Films with (0001) faces: calculated work function and maximum atomic spin moment

Below are 6 films with (0001) faces with their work function and maximum atomic spin moment, as calculated using the unnamed code with r2SCAN. Before these calculations, all structures were relaxed using PBEsol.

```json
[
  {"crystal": "EuCd2As2(0001)", "crystal structure": "P-3m1", "film": "21.3 Å", "work function (eV)": 3.2, "max. spin moment of an atom (μB)": 6.8},
  {"crystal": "Mn3Ni3Sn2(0001)", "crystal structure": "–", "film": "8 Å, Ni at the surface", "work function (eV)": 4.7, "max. spin moment of an atom (μB)": 3.2},
  {"crystal": "GaFe6Sn(0001)", "crystal structure": "–", "film": "8 Å, Ga at the surface", "work function (eV)": 4.7, "max. spin moment of an atom (μB)": 2.9},
  {"crystal": "Fe6GeSn(0001)", "crystal structure": "–", "film": "8 Å, Ge at the surface", "work function (eV)": 4.6, "max. spin moment of an atom (μB)": 2.9},
  {"crystal": "Fe6SiSn(0001)", "crystal structure": "–", "film": "8 Å, Si at the surface", "work function (eV)": 4.6, "max. spin moment of an atom (μB)": 2.9},
  {"crystal": "Fe3Sn(0001)", "crystal structure": "P6_3/mmc", "film": "8.5 Å", "work function (eV)": 4.6, "max. spin moment of an atom (μB)": 2.8}
]
```

Maximum atomic spin moment ranges from 2.8 μB for Fe3Sn(0001) up to 6.8 μB for EuCd2As2(0001). Across these crystals, maximum atomic spin moment shows no clear dependence on work function.